### Results for crystals of two elements: maximum zone-centre phonon frequency without LO shift, minimum direct gap, density and volume per atom

Listed here are the maximum zone-centre phonon frequency without LO shift, minimum direct gap, density and volume per atom of 12 crystals of two elements. Each value was computed with MS2 in GPAW 26.7.0.

| crystal | max. phonon at Γ, no LO shift (cm⁻¹) | minimum direct gap (eV) | density (g/cm³) | volume per atom (Å³) |
|---|---|---|---|---|
| SiC (wurtzite) | 844.90 | 4.39 | 3.21 | 10.4 |
| GaAs (wurtzite) | 274.34 | 0.84 | 5.23 | 23.0 |
| CuCl (zinc blende) | 154.35 | 0.65 | 4.23 | 19.4 |
| TlCl (CsCl type) | 50.72 | 2.09 | 7.26 | 27.4 |
| RbBr (rock salt) | 86.10 | 4.96 | 3.30 | 41.7 |
| CdS (zinc blende) | 231.55 | 1.42 | 4.75 | 25.3 |
| TlBr (CsCl type) | 36.40 | 1.93 | 7.64 | 30.9 |
| RbH (rock salt) | 436.76 | 3.46 | 2.65 | 27.1 |
| AlAs (wurtzite) | 373.33 | 2.30 | 3.68 | 23.0 |
| SiGe (Pmna) | 513.24 | 0.89 | 3.91 | 21.4 |
| RbH (P6_3/mmc) | 541.62 | 3.78 | 2.20 | 32.7 |
| ZnTe (zinc blende) | 182.03 | 1.61 | 5.75 | 27.9 |

At 844.90 cm⁻¹, the maximum zone-centre phonon frequency without LO shift of SiC is the highest here. The maximum zone-centre phonon frequency without LO shift of TlBr, 36.40 cm⁻¹, is the lowest. The density and the maximum zone-centre phonon frequency without LO shift tend to run opposite. A higher density usually comes with a lower maximum zone-centre phonon frequency without LO shift. Compare GaAs and RbBr. The density is higher for GaAs (5.23 g/cm³) than for RbBr (3.30 g/cm³). The maximum zone-centre phonon frequency without LO shift is higher for GaAs (274.34 cm⁻¹) than for RbBr (86.10 cm⁻¹).